**Crystals of space group F-43m: calculated minimum optical phonon frequency, elastic constant C11, bulk modulus and elastic constant C44**

For 9 crystals of space group F-43m, the table shows the minimum optical phonon frequency, elastic constant C11, bulk modulus and elastic constant C44. These were obtained from PET-OMAD-S calculations in UPET.

| crystal | min. optical phonon at Γ (cm⁻¹) | C11 (GPa) | bulk modulus (GPa) | C44 (GPa) |
|---|---|---|---|---|
| LiGaCdPt | 123 | 112.67 | 105 | 47.0 |
| TiTaAlW | 128 | 184.49 | 167 | 88.1 |
| HfAl2Ru | 134 | 158.09 | 152 | 77.7 |
| TiAgPtRu | 136 | 206.49 | 204 | 78.6 |
| ZrAl2Ru | 141 | 159.48 | 147 | 75.8 |
| Li2MgCd | 162 | 38.65 | 32 | 29.8 |
| TiAl2Ru | 163 | 171.60 | 154 | 95.4 |
| Si5PbN8 | 188 | 410.21 | 275 | 245.1 |
| HfSi5N8 | 189 | 384.07 | 284 | 190.3 |

The table shows a link between the two properties. A higher elastic constant C11 mostly comes with a higher bulk modulus. The tendency fails for ZrAl2Ru and HfAl2Ru. Of the two, ZrAl2Ru has the higher elastic constant C11, with 159.48 GPa against 158.09 GPa. But the bulk modulus of ZrAl2Ru is lower: 147 GPa against 152 GPa.